### Outward shift of the neighbours, maximum atomic spin moment and gap between filled and empty levels for a set of point defects in crystals that contain oxygen

The following 7 point defects in crystals that contain oxygen are listed with their outward shift of the neighbours, maximum atomic spin moment and gap between filled and empty levels, as calculated with PBE in the program GPAW 26.7.0.

```
crystal    crystal structure                                                                  defect  mean outward shift of neighbours (Å)  max. spin moment of an atom (μB)  gap between filled and empty levels (eV)
BiFeO3                   R3c                                     Fe-on-Bi antisite, cell of 30 atoms                                -0.227                               3.9                                       0.7
HfTiO4                P2_1/m                                            Ti vacancy, cell of 23 atoms                                -0.048                               0.6                                       0.8
Ti3MnO8               P6_3mc                                     Mn-on-Ti antisite, cell of 24 atoms                                -0.031                               2.8                                       1.5
NaAlO2                  R-3m  Na vacancy, +1.2% biaxial strain in the (0001) plane, cell of 27 atoms                                 0.043                               0.1                                       0.0
KNa2AuO2                Pnnm                                             K vacancy, cell of 23 atoms                                 0.145                               0.1                                       0.0
ZrHfTi2O8              I-4m2                              Ti vacancy (site 2 of 2), cell of 35 atoms                                 0.225                               0.4                                       0.2
MnCO3                   R-3c                                            Mn vacancy, cell of 39 atoms                                 0.246                               4.4                                       0.0
```

The outward shift of the neighbours ranges from -0.227 Å for the Fe-on-Bi antisite in BiFeO3 to 0.246 Å for the Mn vacancy in MnCO3. The outward shift of the neighbours and the gap between filled and empty levels broadly move in opposite directions: where the outward shift of the neighbours is larger, the gap between filled and empty levels is mostly smaller. One counterexample is the Mn-on-Ti antisite in Ti3MnO8, whose outward shift of the neighbours of -0.031 Å is larger than that of the Fe-on-Bi antisite in BiFeO3 (-0.227 Å), although its gap between filled and empty levels, 1.5 eV, is larger than the 0.7 eV of the Fe-on-Bi antisite in BiFeO3. The Ti vacancy in ZrHfTi2O8 is another exception: it has the larger outward shift of the neighbours (0.225 Å against 0.043 Å for the Na vacancy in NaAlO2), yet its gap between filled and empty levels is larger, at 0.2 eV compared with 0.0 eV.